## Calculated formation energies of crystals of space group P3m1 that contain sulfur

We calculated the formation energies of 12 crystals of space group P3m1 that contain sulfur with PBE+D3(BJ) in VASP. The results are collected in the table. Unlike the other columns, the mean atomic mass requires no calculation beyond the formula.

| crystal | formation energy (eV/atom) | mean atomic mass (u) |
|---|---|---|
| Ti2Mo2SeS7 | −1.080 | 49.3 |
| HfSn4Se2S8 | −0.719 | 71.2 |
| Nb2Mo2Se5S3 | −0.859 | 72.4 |
| V2W2Se5S3 | −0.745 | 80.0 |
| Nb2Mo2Se7S | −0.784 | 80.2 |
| NbRe3Se2S6 | −0.522 | 83.5 |
| Sn4Se7S | −0.186 | 88.3 |
| NbW3Se4S4 | −0.793 | 90.7 |
| Ti2Pt3Se9S | −0.673 | 94.9 |
| ZrSn2Te3SeS2 | −0.565 | 94.9 |
| Pt4Te2Se3S3 | 0.034 | 114.1 |
| Tl8TeSe4S3 | −0.124 | 135.9 |

Among these crystals, the formation energy is highest for Pt4Te2Se3S3, at 0.034 eV/atom, and lowest for Ti2Mo2SeS7, at −1.080 eV/atom. In general, the mean atomic mass is higher where the formation energy is higher.

HfSn4Se2S8 and NbW3Se4S4 run against this tendency. The formation energy is −0.719 eV/atom for HfSn4Se2S8 and −0.793 eV/atom for NbW3Se4S4, but the mean atomic mass of HfSn4Se2S8, 71.2 u, is lower than that of NbW3Se4S4, 90.7 u. The mean formation energy is −0.218 eV/atom for the 3 crystals that contain tellurium and −0.707 eV/atom for all others.